## Crystals of space group P3m1 that contain phosphorus compared by estimated Vickers hardness, longitudinal speed of sound and Debye temperature

None of the values in this table are measured. The estimated Vickers hardness, longitudinal speed of sound and Debye temperature of these 17 crystals of space group P3m1 that contain phosphorus come from MACE-MPA-0 calculations carried out in MACE.

| crystal | estimated Vickers hardness (GPa) | longitudinal speed of sound (km/s) | elastic Debye temperature (K) |
|---|---|---|---|
| In8Sb3As3P2 | 3.0 | 3.8 | 205.25 |
| In3AsP2 | 3.9 | 4.5 | 253.67 |
| Ga8Sb3As3P2 | 4.4 | 4.4 | 274.73 |
| Ga3SbAsP | 4.5 | 4.5 | 281.01 |
| GaIn2P3 | 4.7 | 5.0 | 303.75 |
| Al8Sb3As3P2 | 4.7 | 5.6 | 334.33 |
| GaInP2 | 4.8 | 5.1 | 313.97 |
| Al3AsPN | 5.1 | 6.7 | 420.26 |
| Ga3AsPN | 5.2 | 5.1 | 332.59 |
| Al2GaSbP2 | 5.2 | 5.7 | 357.49 |
| Ga2PN | 5.5 | 4.9 | 361.91 |
| Al3As2P | 5.6 | 6.5 | 400.99 |
| AlGaInP3 | 5.8 | 6.0 | 376.16 |
| AlGa2As2P | 5.8 | 5.5 | 353.71 |
| Al3AsP2 | 6.2 | 7.3 | 458.17 |
| InB5Sb4P2 | 6.4 | 5.6 | 353.63 |
| GaAlP2 | 6.6 | 6.8 | 448.76 |

A higher longitudinal speed of sound usually goes with a higher Debye temperature in this table. This is a tendency, and it has exceptions. Al8Sb3As3P2 and Ga2PN run against this: Al8Sb3As3P2 has the higher longitudinal speed of sound (5.6 km/s against 4.9 km/s), yet its Debye temperature is lower (334.33 K against 361.91 K).